## Mean nearest-neighbour distance, layer spacing and interlayer binding energy across sheets that contain sulfur

Tabulated are calculated mean nearest-neighbour distance, layer spacing and interlayer binding energy (PET-MAD-S 1.6+D3(BJ), UPET) for 16 sheets that contain sulfur.

```
crystal                          form  mean nearest-neighbour distance (Å)  layer spacing (Å)  binding energy of the two layers (J/m²)
In2SeS     parallel, Se over a hollow                                 2.58              8.244                                   0.2961
GaInSeS           parallel, S over Se                                 2.49              8.740                                   0.1661
ZrSeS          turned 180°, S over Se                                 2.61              6.539                                   0.2323
HfSeS             parallel, S over Hf                                 2.58              6.114                                   0.3252
GaS         parallel, S over a hollow                                 2.33              7.721                                   0.2984
GaSbSe2S       turned 180°, Se over S                                 2.62              9.935                                   0.2123
GaInS2            parallel, S over Ga                                 2.43              7.946                                   0.2995
MoS2           turned 180°, S over Mo                                 2.40              6.163                                   0.4309
Bi2S3     parallel, S over a deeper S                                 2.77              9.232                                   0.3290
As2Te2S          parallel, Te over As                                 2.76              9.812                                   0.3458
WS2                parallel, S over S                                 2.41              6.631                                   0.3090
PtS2               parallel, S over S                                 2.39              6.062                                   0.2240
ZrS2               parallel, S over S                                 2.57              6.332                                   0.2338
SnSeS          turned 180°, Se over S                                 2.63              6.821                                   0.1636
HfS2           turned 180°, S over Hf                                 2.54              5.926                                   0.3117
BiSbS3         turned 180°, S over Bi                                 2.73              9.249                                   0.3365
```

Across the table, the interlayer binding energy gives little indication of the mean nearest-neighbour distance. Among these crystals, MoS2 shows the highest interlayer binding energy and SnSeS the lowest, with 0.4309 J/m² and 0.1636 J/m². The 6 crystals that contain selenium have a mean interlayer binding energy of 0.2326 J/m², against 0.3119 J/m² for the rest.